Below we give the band gaps for 8 crystals of space group Pm, as calculated with GLLB-SC in GPAW 26.7.0. A preceding relaxation with r2SCAN provides the crystal structures used here. We obtain the mean atomic mass from the chemical formula, not from the calculations.

| crystal | band gap (eV) | mean atomic mass (u) |
|---|---|---|
| Zn7HgTe8 | 1.4 | 104.94 |
| Cd6TeSe3S2 | 1.1 | 91.92 |
| Ga7BAs8 | 0.8 | 68.64 |
| Ga7BP8 | 1.8 | 46.67 |
| SiGe2Sn3N8 | 2.4 | 45.82 |
| Al3GaAs2P2 | 2.5 | 45.31 |
| Ga7BN8 | 3.6 | 38.18 |
| AlInB2N4 | 2.1 | 27.43 |

- The mean atomic mass and the band gap run in opposite directions: where the mean atomic mass is higher, the band gap is usually smaller.
- Zn7HgTe8 and Ga7BAs8 illustrate a departure: the mean atomic mass is 104.94 u for Zn7HgTe8 and 68.64 u for Ga7BAs8, but the band gap of Zn7HgTe8 (1.4 eV) is larger than that of Ga7BAs8 (0.8 eV).
- We split the table into the 3 crystals that contain nitrogen and the others. Their mean band gap is 2.7 eV and 1.5 eV, respectively.